# Calculated mean nearest-neighbour distance and density of crystals that contain tungsten

Listed here are 11 crystals that contain tungsten with their mean nearest-neighbour distance and density, calculated at the AM05 level using SIESTA.

| crystal | structure | mean nearest-neighbour distance (Å) | density (g/cm³) |
|---|---|---|---|
| WMoO6 | P4/n | 1.8174 | 5.81 |
| WMoN2 | P3m1 | 1.9842 | 11.04 |
| LiWO2 | R-3m | 2.0776 | 10.29 |
| BaWO3 | cubic perovskite | 2.1835 | 9.35 |
| WS2 | P2_1/c | 2.3545 | 8.22 |
| W2MoSe9 | P-3m1 | 2.4524 | 5.44 |
| WMo | P4/mmm | 2.6440 | 14.64 |
| W5Te8 | C2/m | 2.6965 | 10.58 |
| W5Mo3 | P2 | 2.7202 | 16.08 |
| AuW3 | Fm-3m | 2.7514 | 19.38 |
| Au3W | Fm-3m | 2.7794 | 19.46 |

The table shows a general trend of larger mean nearest-neighbour distances in crystals with higher densities. Compared with W2MoSe9, WMoN2 has a higher density, 11.04 g/cm³ against 5.44 g/cm³. Its mean nearest-neighbour distance, however, is smaller: 1.9842 Å for WMoN2 and 2.4524 Å for W2MoSe9.